Formation energy and mean nearest-neighbour distance of crystals of space group I4/mmm that contain molybdenum

The table lists the formation energy and mean nearest-neighbour distance of 8 crystals of space group I4/mmm that contain molybdenum, calculated with PET-OMAD-S in UPET. No calculation is needed for the mean atomic mass, which the formula fixes.

| crystal | mean atomic mass (u) | formation energy (eV/atom) | mean nearest-neighbour distance (Å) |
|---|---|---|---|
| MoGe2 | 80.40 | -0.24 | 2.666 |
| Hf2Mo | 150.98 | -0.01 | 2.810 |
| TaMo2 | 124.28 | -0.15 | 2.725 |
| TiMo2 | 79.92 | -0.17 | 2.678 |
| Ti2MoCN2 | 38.62 | -1.23 | 2.106 |
| Pd8Mo | 105.26 | -0.12 | 2.680 |
| Ti2Mo | 63.89 | -0.06 | 2.666 |
| V2Mo | 65.94 | -0.10 | 2.600 |

The largest mean nearest-neighbour distance is found for Hf2Mo and the smallest for Ti2MoCN2, with 2.810 Å and 2.106 Å. Crystals with a larger mean nearest-neighbour distance tend to have a higher mean atomic mass, though not in every case. One exception is TiMo2. It has a larger mean nearest-neighbour distance than MoGe2, 2.678 Å against 2.666 Å, but a lower mean atomic mass, 79.92 u against 80.40 u.